Using VASP and PBEsol, we obtained the band gaps of 13 crystals of space group Pmma that contain oxygen, listed in the table that follows. The mean atomic mass needs no calculation beyond the formula of each crystal. Compared with measurements, band gaps from PBEsol are usually on the small side.

\begin{tabular}{lrr}
\hline
crystal & mean atomic mass (u) & band gap (eV) \\
\hline
BaCuO2 & 58.2 & 0.00 \\
LaHfNO2 & 72.7 & 1.27 \\
CrWO6 & 41.5 & 0.00 \\
ReWO6 & 58.3 & 0.00 \\
LaTiNO2 & 46.6 & 0.72 \\
WSiO5 & 41.7 & 0.00 \\
LaZrNO2 & 55.2 & 1.31 \\
BaSrZr2O6 & 50.3 & 3.39 \\
GeSnO4 & 42.6 & 1.26 \\
Ba2SO & 80.7 & 1.23 \\
TiTaO4 & 48.8 & 0.00 \\
WGeO5 & 48.1 & 0.20 \\
LaGeNO2 & 51.5 & 0.00 \\
\hline
\end{tabular}

- Along LaTiNO2 0.72 eV, LaZrNO2 1.31 eV, LaHfNO2 1.27 eV, in which one element moves down its group, the band gap goes up at some steps and down at others.
- We find no clear relation between the band gap and the mean atomic mass in this table.
- With a nearly equal band gap (1.27 eV versus 1.26 eV), LaHfNO2 and GeSnO4 still have a markedly different mean atomic mass, 72.7 u versus 42.6 u.